**A comparison of density of states near the Fermi level and Fermi velocity among crystals that contain hafnium**

The entries of the following table give the density of states near the Fermi level and Fermi velocity of 13 crystals that contain hafnium, as computed with PBEsol in FLEUR. The geometries were taken from an earlier relaxation with r2SCAN. Of the quantities in the table, the mean atomic mass is the one that follows from the formula rather than from a calculation.

```json
[
  {"crystal": "HfTaSi2 (P4/mmm)", "DOS within 0.2 eV of the Fermi level (states/eV per atom)": 0.5, "mean atomic mass (u)": 103.9, "mean Fermi velocity (×10⁵ m/s)": 4.8},
  {"crystal": "HfTaB2 (P4/mmm)", "DOS within 0.2 eV of the Fermi level (states/eV per atom)": 0.3, "mean atomic mass (u)": 95.3, "mean Fermi velocity (×10⁵ m/s)": 7.7},
  {"crystal": "ZrHfCN (R3m)", "DOS within 0.2 eV of the Fermi level (states/eV per atom)": 0.2, "mean atomic mass (u)": 73.9, "mean Fermi velocity (×10⁵ m/s)": 8.4},
  {"crystal": "HfRh3 (Cu3Au type)", "DOS within 0.2 eV of the Fermi level (states/eV per atom)": 0.9, "mean atomic mass (u)": 121.8, "mean Fermi velocity (×10⁵ m/s)": 4.2},
  {"crystal": "HfTiC (R3m)", "DOS within 0.2 eV of the Fermi level (states/eV per atom)": 0.6, "mean atomic mass (u)": 79.5, "mean Fermi velocity (×10⁵ m/s)": 3.2},
  {"crystal": "HfTlIrRu (F-43m)", "DOS within 0.2 eV of the Fermi level (states/eV per atom)": 0.2, "mean atomic mass (u)": 169.0, "mean Fermi velocity (×10⁵ m/s)": 3.9},
  {"crystal": "HfCl2 (fluorite)", "DOS within 0.2 eV of the Fermi level (states/eV per atom)": 1.3, "mean atomic mass (u)": 83.1, "mean Fermi velocity (×10⁵ m/s)": 2.0},
  {"crystal": "HfTiSiGe (Cmm2)", "DOS within 0.2 eV of the Fermi level (states/eV per atom)": 0.5, "mean atomic mass (u)": 81.8, "mean Fermi velocity (×10⁵ m/s)": 3.7},
  {"crystal": "HfNbC2 (P4/mmm)", "DOS within 0.2 eV of the Fermi level (states/eV per atom)": 0.3, "mean atomic mass (u)": 73.9, "mean Fermi velocity (×10⁵ m/s)": 6.9},
  {"crystal": "HfH2 (I4/mmm)", "DOS within 0.2 eV of the Fermi level (states/eV per atom)": 0.2, "mean atomic mass (u)": 60.2, "mean Fermi velocity (×10⁵ m/s)": 4.9},
  {"crystal": "ZrHfC2 (R-3m)", "DOS within 0.2 eV of the Fermi level (states/eV per atom)": 0.2, "mean atomic mass (u)": 73.4, "mean Fermi velocity (×10⁵ m/s)": 5.8},
  {"crystal": "HfNbN2 (Pmm2)", "DOS within 0.2 eV of the Fermi level (states/eV per atom)": 0.5, "mean atomic mass (u)": 74.9, "mean Fermi velocity (×10⁵ m/s)": 3.3},
  {"crystal": "Hf2Ag (I4/mmm)", "DOS within 0.2 eV of the Fermi level (states/eV per atom)": 0.4, "mean atomic mass (u)": 155.0, "mean Fermi velocity (×10⁵ m/s)": 4.6}
]
```

Of the crystals listed, ZrHfCN has the highest Fermi velocity (8.4 ×10⁵ m/s), while the lowest Fermi velocity belongs to HfCl2 (2.0 ×10⁵ m/s). The density of states near the Fermi level and the Fermi velocity broadly move in opposite directions. Where the density of states near the Fermi level is higher, the Fermi velocity is usually lower. The trend does not hold for every pair. For HfTaSi2 the density of states near the Fermi level is 0.5 states/eV per atom, higher than the 0.2 states/eV per atom of HfTlIrRu, but the Fermi velocity of HfTaSi2 is 4.8 ×10⁵ m/s, which is higher than the 3.9 ×10⁵ m/s found for HfTlIrRu. For the 4 crystals that contain carbon, the Fermi velocity averages 6.1 ×10⁵ m/s. The remaining entries average 4.3 ×10⁵ m/s.